Table of elastic constant C12, Young's modulus and Drude plasma energy for crystals of the CsCl type

What follows are calculated elastic constant C12, Young's modulus and Drude plasma energy for 8 crystals of the CsCl type. I did the calculations in the unnamed code at the r2SCAN level.

\begin{tabular}{lrrr}
\hline
crystal & C12 (GPa) & Young's modulus (GPa) & Drude plasma energy (eV) \\
\hline
SrCd & 19.32 & 41.7 & 5.2 \\
LaMg & 28.82 & 51.0 & 3.6 \\
MgSc & 43.23 & 82.2 & 4.5 \\
LiAg & 43.74 & 37.9 & 7.7 \\
LuAg & 62.80 & 94.7 & 5.6 \\
ScAg & 76.33 & 89.1 & 5.4 \\
MgAu & 82.71 & 87.4 & 9.0 \\
ZnCu & 128.96 & 112.2 & 9.9 \\
\hline
\end{tabular}

Where the Drude plasma energy is higher, the elastic constant C12 is mostly higher as well. I'd point out LiAg and ScAg as a counterexample. LiAg has a Drude plasma energy of 7.7 eV and ScAg one of 5.4 eV, while their elastic constants C12 are 43.74 GPa and 76.33 GPa, so the elastic constant C12 of LiAg is lower. The spread in Drude plasma energy is set by ZnCu, at 9.9 eV, and LaMg, at 3.6 eV.